## Crystals of space group P3m1: Fermi velocity, density of states near the Fermi level and formation energy

In the table, 8 crystals of space group P3m1 are given with their Fermi velocity, density of states near the Fermi level and formation energy, which were obtained from PBE calculations in Quantum ESPRESSO 7.5. The mean atomic mass is not a calculated result but follows from the formula.

```
crystal   mean Fermi velocity (×10⁵ m/s)  mean atomic mass (u)  DOS within 0.2 eV of the Fermi level (states/eV per atom)  formation energy (eV/atom)
TaWMo                               7.13                   154                                                      0.477                      -0.095
LaY                                 2.21                   114                                                      1.573                       0.009
CdAg2Sn                             8.88                   112                                                      0.351                       0.056
MnCoPt                              2.72                   103                                                      1.174                      -0.046
ZrHfAsC                             2.98                    89                                                      0.671                      -0.833
MnNiTeSe                            3.96                    80                                                      0.486                      -0.193
VMoC                                4.55                    53                                                      0.492                      -0.366
GaCuO2                              1.43                    41                                                      0.416                      -1.008
```

Among the listed crystals, the formation energy is highest for CdAg2Sn, at 0.056 eV/atom, and lowest for GaCuO2, at -1.008 eV/atom. A tendency can be seen for the formation energy to be higher in crystals whose mean atomic mass is higher. An exception is found for TaWMo and CdAg2Sn: the mean atomic mass of TaWMo is higher (154 u against 112 u), yet its formation energy is lower (-0.095 eV/atom against 0.056 eV/atom).